# Calculated maximum zone-centre phonon frequency without LO shift, minimum optical phonon frequency and volume per atom of crystals of three elements

For 10 crystals of three elements, the table gives the maximum zone-centre phonon frequency without LO shift, minimum optical phonon frequency and volume per atom as we calculate them with SevenNet-l3i5, using SevenNet.

| crystal | structure | max. phonon at Γ, no LO shift (cm⁻¹) | min. optical phonon at Γ (cm⁻¹) | volume per atom (Å³) |
|---|---|---|---|---|
| WMoO6 | P4mm | 978.6 | −106.14 | 14.546 |
| LaNbO4 | P-4m2 | 615.1 | −215.48 | 12.901 |
| Zn2HgO3 | Cm | 520.6 | 15.25 | 14.267 |
| AlCo2Mo | P4/mmm | 311.6 | −68.71 | 12.453 |
| NbGeC2 | P3m1 | 699.7 | 38.75 | 13.406 |
| Cu5AgPb2 | Amm2 | 191.2 | 48.17 | 16.857 |
| MgCuP | Pnma | 296.2 | 70.91 | 14.906 |
| Zr3NbO8 | Pmmm | 618.9 | −209.70 | 11.245 |
| LaWSb3 | Pbcm | 183.3 | 18.06 | 26.206 |
| RbNiCl3 | P6_3/mmc | 280.1 | 39.55 | 25.819 |

Of all entries, LaWSb3 shows the largest volume per atom (26.206 Å³) and Zr3NbO8 the smallest volume per atom (11.245 Å³). In most cases, a higher maximum zone-centre phonon frequency without LO shift goes with a smaller volume per atom. The tendency does not hold for WMoO6 and AlCo2Mo. Although WMoO6 has the higher maximum zone-centre phonon frequency without LO shift of the two, 978.6 cm⁻¹ against 311.6 cm⁻¹, its volume per atom of 14.546 Å³ is larger than the 12.453 Å³ of AlCo2Mo. Averaged over the 3 crystals that contain niobium, the volume per atom is 12.517 Å³, against 17.865 Å³ for the remaining crystals.

In the phonon table, a negative frequency marks an imaginary mode. Such a mode shows that the structure is not stable in this form.